### Elastic constant C33, elastic constant C44, elastic constant C11 and longitudinal speed of sound for a set of crystals of space group R3m

For this report I calculated the elastic constant C33, elastic constant C44, elastic constant C11 and longitudinal speed of sound of 14 crystals of space group R3m, using PET-OMat-S in UPET 0.3.1, and the results are gathered in the table below.

```
crystal	C33 (GPa)	C44 (GPa)	C11 (GPa)	longitudinal speed of sound (km/s)
CrWMoC2	403	53.6	407.24	5.94
ZrHf3CN3	399	163.3	430.65	6.07
SiGe4SnN8	456	140.7	441.74	8.16
LiMn2NiSb2	120	28.2	114.51	4.13
CdZnS2	112	21.0	93.14	4.56
CoNi2Pt	359	80.1	371.70	5.18
Cd8TeSe4S3	74	12.9	69.98	3.57
Mn2NiAuSb2	142	29.2	125.09	3.86
CdHgS2	85	14.9	80.19	3.54
Hg7Te5Se2	61	12.4	57.05	2.67
Ti4CrFe2Ni	244	79.0	249.74	6.28
ZrTiSiN	254	30.7	217.98	6.29
Ga7Sb6P	99	25.8	89.60	4.06
Ti2Al2Cu	217	36.0	121.77	5.41
```

Broadly speaking, the longitudinal speed of sound and the elastic constant C33 rise together, though there are some exceptions. ZrTiSiN and CrWMoC2 are a case where the tendency fails, since ZrTiSiN has the higher longitudinal speed of sound (6.29 km/s compared with 5.94 km/s) but an elastic constant C33 that is lower (254 GPa compared with 403 GPa). If the table is split into the 3 crystals that contain nitrogen and the remainder, the mean longitudinal speed of sound is 6.84 km/s for the first group and 4.47 km/s for the second. Of the crystals in the table, SiGe4SnN8 has the highest longitudinal speed of sound (8.16 km/s) and Hg7Te5Se2 has the lowest longitudinal speed of sound (2.67 km/s).